### Computed electron affinity, ionisation energy, mean nearest-neighbour distance and band gap for single layers that contain selenium

Here I report calculated electron affinity, ionisation energy, mean nearest-neighbour distance and band gap for 9 single layers that contain selenium. All values come from PBE calculations carried out in VASP.

| crystal | electron affinity (eV) | ionisation energy (eV) | mean nearest-neighbour distance (Å) | band gap (eV) |
|---|---|---|---|---|
| ZrTiSe2S2 | 5.4 | 5.5 | 2.52 | 0.000 |
| ZrTiSe4 | 5.4 | 5.4 | 2.61 | 0.000 |
| Bi2As2TeSe3S2 | 5.1 | 5.5 | 2.68 | 0.334 |
| Sc4Se3O3 | 4.7 | 5.5 | 2.25 | 0.817 |
| ZrHfSeS3 | 5.2 | 6.1 | 2.58 | 0.883 |
| Ge6Sn2Se5S3 | 3.7 | 4.7 | 2.53 | 1.081 |
| ZrPt2Se2S4 | 4.7 | 5.9 | 2.44 | 1.152 |
| Be2SnSe6O | 4.5 | 5.9 | 2.23 | 1.427 |
| Y2Se3 | 4.6 | 6.7 | 2.81 | 2.090 |

The mean band gap is 0.509 eV for the 4 crystals that contain zirconium and 1.150 eV for those that do not. As a rule, though not without exceptions, the crystals with a larger electron affinity are those whose band gap is smaller. An exception is found for Y2Se3 and Ge6Sn2Se5S3: the electron affinity of Y2Se3 is larger (4.6 eV against 3.7 eV), yet its band gap is larger (2.090 eV against 1.081 eV).